## Table of outward shift of the neighbours, maximum gap near the Fermi level and defect formation energy for calcium vacancies

I ran PBE calculations in VASP on 7 calcium vacancies to get their outward shift of the neighbours, maximum gap near the Fermi level and defect formation energy. The table gives the results.

```
crystal    crystal structure                                                                  defect  mean outward shift of neighbours (Å)  max. gap near the Fermi level (eV)  defect formation energy (eV)
CaTe               rock salt                                            Ca vacancy, cell of 31 atoms                                  0.04                               1.650                           1.9
CaMgH4                P2_1/m                                            Ca vacancy, cell of 23 atoms                                  0.49                               2.328                           3.3
CaH2                    Pnma                                            Ca vacancy, cell of 23 atoms                                  0.43                               2.459                           3.6
CaH2CClO3               C2/m                                            Ca vacancy, cell of 31 atoms                                  0.10                               3.638                           7.5
Sr2CaO3                P-3m1  Ca vacancy, −2.4% biaxial strain in the (0001) plane, cell of 23 atoms                                  0.19                               3.453                           8.1
KCaCO3F                P-6m2                                            Ca vacancy, cell of 27 atoms                                  0.12                               5.062                           9.6
CaH2O2                     –                                     Ca vacancy, sheet, cell of 34 atoms                                  0.06                               3.966                          10.0
```

There is no clear tendency linking the defect formation energy to the outward shift of the neighbours among these crystals. The 4 crystals that contain oxygen have a mean outward shift of the neighbours of 0.12 Å, the others one of 0.32 Å. The Ca vacancy in CaMgH4 has the largest outward shift of the neighbours in the table, 0.49 Å, and the Ca vacancy in CaTe the smallest, 0.04 Å. For the defect energies I assume neutral defects and atoms exchanged with the pure elements.